### The minimum optical phonon frequency, density, mean nearest-neighbour distance and maximum zone-centre phonon frequency without LO shift of crystals of space group Pmm2 that contain nitrogen from calculation

Below are the minimum optical phonon frequency, density, mean nearest-neighbour distance and maximum zone-centre phonon frequency without LO shift of 18 crystals of space group Pmm2 that contain nitrogen, obtained from PET-MAD-S 1.6 calculations in UPET.

| crystal | min. optical phonon at Γ (cm⁻¹) | density (g/cm³) | mean nearest-neighbour distance (Å) | max. phonon at Γ, no LO shift (cm⁻¹) |
|---|---|---|---|---|
| WMoN2 | 80.96 | 12.656 | 2.166 | 577 |
| ZrHf2TiN4 | 107.24 | 10.104 | 2.217 | 574 |
| TaNb2VN4 | 175.98 | 9.513 | 2.179 | 761 |
| ZrHfNb2N4 | 151.24 | 9.489 | 2.229 | 668 |
| NbMo3C2N2 | 179.36 | 8.547 | 2.191 | 630 |
| NbMoCN | 186.58 | 8.286 | 2.202 | 664 |
| TiMoN2 | 244.99 | 7.262 | 2.150 | 585 |
| Ti2Mo2CN3 | -91.96 | 7.157 | 2.104 | 678 |
| Sc2AlIn3N6 | -200.01 | 6.580 | 2.201 | 690 |
| AlIn3SbN3 | 74.61 | 6.212 | 2.138 | 583 |
| Ti2V2CN3 | -119.31 | 5.669 | 2.064 | 646 |
| AlInAsN | 101.27 | 5.242 | 2.151 | 558 |
| MgGa2GeN4 | 144.04 | 5.213 | 1.883 | 775 |
| Sc2AlGaN4 | -213.69 | 4.264 | 1.989 | 683 |
| GaAl3N4 | 188.80 | 4.019 | 1.897 | 761 |
| AlAsPN | -379.86 | 3.950 | 2.087 | 711 |
| Al3BN4 | 233.08 | 3.327 | 1.737 | 924 |
| ScAl3N4 | 194.15 | 3.320 | 1.919 | 768 |

Ordered by mean nearest-neighbour distance, the crystals fall roughly into the same order of density. Compared with WMoN2, NbMoCN has a larger mean nearest-neighbour distance (2.202 Å against 2.166 Å) but a lower density (8.286 g/cm³ against 12.656 g/cm³), contrary to the trend.

Another counterexample concerns AlInAsN and Ti2Mo2CN3. Although AlInAsN has the larger mean nearest-neighbour distance of the two (2.151 Å versus 2.104 Å), its density is lower (5.242 g/cm³ versus 7.157 g/cm³). No crystal in the table exceeds WMoN2 in density, at 12.656 g/cm³, and none falls below ScAl3N4, at 3.320 g/cm³. Averaged over the 8 crystals that contain aluminium, the density is 4.614 g/cm³, against 8.390 g/cm³ for the rest. Negative entries in the phonon table denote imaginary frequencies. Any such entry indicates that the structure is unstable in the given form.